**Band gap and surface energy of films that contain oxygen**

This table holds band gap and surface energy for 6 films that contain oxygen. The values come from PBE calculations in FLEUR.

| crystal | crystal structure | film | band gap (eV) | surface energy (J/m²) |
|---|---|---|---|---|
| ZnO(110) | rock salt | 9.2 Å | 0.0 | 1.35 |
| MgZnO2(11-20) | R-3m | 9.1 Å | 1.1 | 1.66 |
| CaO(110) | rock salt | 3.4 Å | 2.4 | 1.15 |
| Li2O(111) | antifluorite | 8.0 Å | 3.1 | 0.54 |
| MgO(001) | rock salt | 12.7 Å | 3.7 | 0.88 |
| SiO2(100) | rutile | 10.6 Å | 4.6 | 0.95 |

Band gap and surface energy mostly move in opposite directions here. One exception: SiO2(100) has a larger band gap than Li2O(111) (4.6 eV against 3.1 eV), while its surface energy is higher (0.95 J/m² against 0.54 J/m²). The band gap is largest for SiO2(100) (4.6 eV) and smallest for ZnO(110) (0.0 eV).